Results for crystals that contain zirconium: minimum optical phonon frequency and longitudinal speed of sound

For 9 crystals that contain zirconium, the minimum optical phonon frequency and longitudinal speed of sound were calculated in UPET 0.3.1 at the PET-MAD-S 1.6 level and are listed in the table.

| crystal | min. optical phonon at Γ (cm⁻¹) | longitudinal speed of sound (km/s) |
|---|---|---|
| Zr2Ge2PI (P4mm) | 77 | 3.925 |
| ZrTa4C5 (R-3m) | 75 | 5.932 |
| ZrTa2SiC4 (P3m1) | 74 | 6.154 |
| Zr2N2O (I4/mmm) | 160 | 6.772 |
| ZrTi2Nb2N5 (R3m) | 104 | 7.349 |
| Zr2Nb3C2N3 (I4mm) | 90 | 7.415 |
| ZrTiMoSi6 (P2) | 155 | 7.838 |
| ScZrN2 (R-3m) | 200 | 8.513 |
| ZrTi2VC4 (C2/m) | 145 | 8.997 |

Across the table the minimum optical phonon frequency ranges from 74 cm⁻¹ for ZrTa2SiC4 to 200 cm⁻¹ for ScZrN2. There is a general tendency for the longitudinal speed of sound to be higher in crystals where the minimum optical phonon frequency is higher. Zr2Ge2PI and ZrTa2SiC4 break the pattern. Zr2Ge2PI has the higher minimum optical phonon frequency, 77 cm⁻¹ to 74 cm⁻¹, but its longitudinal speed of sound is lower, 3.925 km/s to 6.154 km/s. Among the 4 crystals that contain carbon, the minimum optical phonon frequency averages 96 cm⁻¹. The other crystals average 139 cm⁻¹.